Summary of density, minimum direct gap and volume per atom across crystals that contain oxygen

Calculated density, minimum direct gap and volume per atom for 7 crystals that contain oxygen are tabulated here. Method: vdW-DF-cx, program: Quantum ESPRESSO 7.5.

| crystal | density (g/cm³) | minimum direct gap (eV) | volume per atom (Å³) |
|---|---|---|---|
| PbZrO3 (Amm2) | 7.926 | 2.873 | 14.5 |
| KTaO3 (cubic perovskite) | 7.026 | 2.825 | 12.7 |
| PbTiO3 (P4mm) | 8.114 | 2.065 | 12.4 |
| LaAlO3 (R-3c) | 6.522 | 3.938 | 10.9 |
| CaO (rock salt) | 3.408 | 4.010 | 13.7 |
| ZnSO4 (F-43m) | 2.239 | 4.284 | 20.0 |
| BaTiO3 (P4mm) | 6.105 | 2.230 | 12.7 |

The minimum direct gap spans 2.065 eV (PbTiO3) to 4.284 eV (ZnSO4). Where the minimum direct gap is larger, the density is lower in most cases. Not every pair follows this. For PbZrO3 the minimum direct gap is 2.873 eV, for BaTiO3 it is 2.230 eV, yet the density of PbZrO3, at 7.926 g/cm³, is higher than the 6.105 g/cm³ of BaTiO3. With almost equal minimum direct gap, 3.938 eV for LaAlO3 and 4.010 eV for CaO, the two still differ clearly in density, at 6.522 g/cm³ and 3.408 g/cm³.